Point defects in crystals that contain phosphorus: distance to the site's neighbours and change in volume per atom

The table lists the distance to the site's neighbours and change in volume per atom of 11 point defects in crystals that contain phosphorus, calculated with GFN1-xTB in tblite 0.8.0.

| crystal | crystal structure | defect | mean distance to neighbours (Å) | change in volume (%) |
|---|---|---|---|---|
| AlGa3As3P | Amm2 | 16.7% Cd | 2.6205 | 2.56 |
| In3AsP2 | Cm | 16.7% Ru | 2.3326 | −5.49 |
| In5As4P | Cm | 10% Zn | 2.5234 | −0.88 |
| Al5GaAs3P3 | Cm | Sb-doped, cell of 24 atoms | 2.6050 | 1.23 |
| In6As5P | Pm | Se-doped, cell of 24 atoms | 2.6929 | 1.61 |
| AlInAsP | P3m1 | Ge-doped, cell of 36 atoms | 2.5160 | −0.42 |
| Al5In2P7 | R3m | Zn-doped, cell of 42 atoms | 2.6026 | 0.72 |
| Al2Ga2As3P | P-4m2 | C-doped, cell of 32 atoms | 2.0734 | −2.89 |
| Ga2AsP | Cm | 12.5% S | 2.5197 | 1.72 |
| AlGaInP3 | Imm2 | Se-doped, cell of 30 atoms | 2.5946 | 1.89 |
| AlIn4As2P3 | R3m | S-doped, cell of 30 atoms | 2.5984 | 0.68 |

- The largest distance to the site's neighbours was found for Se-doped In6As5P, at 2.6929 Å. The smallest distance to the site's neighbours belonged to C-doped Al2Ga2As3P, at 2.0734 Å.
- As a tendency, the change in volume per atom was larger for crystals with a larger distance to the site's neighbours.
- Against this tendency, the change in volume per atom of Sb-doped Al5GaAs3P3 (1.23 %) was smaller than that of Se-doped AlGaInP3 (1.89 %), even though its distance to the site's neighbours was larger (2.6050 Å against 2.5946 Å).